Below are 7 crystals of space group I4mm that contain cobalt with their elastic constant C12 and lattice parameter c. All values were calculated in VASP at the PBEsol level.

```
crystal,C12 (GPa),c (Å)
CoNiCu,84.1,10.5970
CoNiPt,122.4,10.5691
TiAlCo,85.6,10.0269
AlCoAg,107.3,9.6465
AlCoRu,147.2,9.0908
AlCoCu,138.8,8.5953
MnFeCo,128.0,8.4664
```

In crystals whose lattice parameter c is larger, the elastic constant C12 is mostly lower. The trend fails for AlCoRu and MnFeCo. Although the lattice parameter c of AlCoRu is larger (9.0908 Å, against 8.4664 Å), its elastic constant C12 is higher, at 147.2 GPa against 128.0 GPa. AlCoRu has the highest elastic constant C12, at 147.2 GPa. CoNiCu has the lowest, at 84.1 GPa.